Density of states near the Fermi level and net spin moment per atom in crystals that contain cobalt, calculated values

This entry gives density of states near the Fermi level and net spin moment per atom for 9 crystals that contain cobalt. The values come from RPBE calculations in SIESTA. The crystal structures come from an earlier relaxation with PBEsol.

```
crystal      structure  DOS within 0.2 eV of the Fermi level (states/eV per atom)  net moment per atom (μB)
LaCoAuGe2        I-4m2                                                      0.513                       0.3
Fe2Co             Fmmm                                                      0.601                       2.3
CoCu2Ag          P-6m2                                                      0.651                       0.4
Fe2Co3Ni3         P4mm                                                      0.749                       1.5
CoCuAg            P3m1                                                      0.810                       0.5
MnFe3Co4            Cm                                                      0.824                       2.2
MnFe3Co2Pt2       Pmmm                                                      0.858                       1.9
Co2NiRh           R-3m                                                      1.246                       1.2
CoNiRu          P2_1/m                                                      1.404                       0.6
```

For net spin moment per atom, the top value is 2.3 μB, for Fe2Co. The bottom value is 0.3 μB, for LaCoAuGe2. In this table, density of states near the Fermi level and net spin moment per atom show no clear relation. The mean net spin moment per atom is 2.0 μB over the 4 crystals that contain iron. Over the others it is 0.6 μB.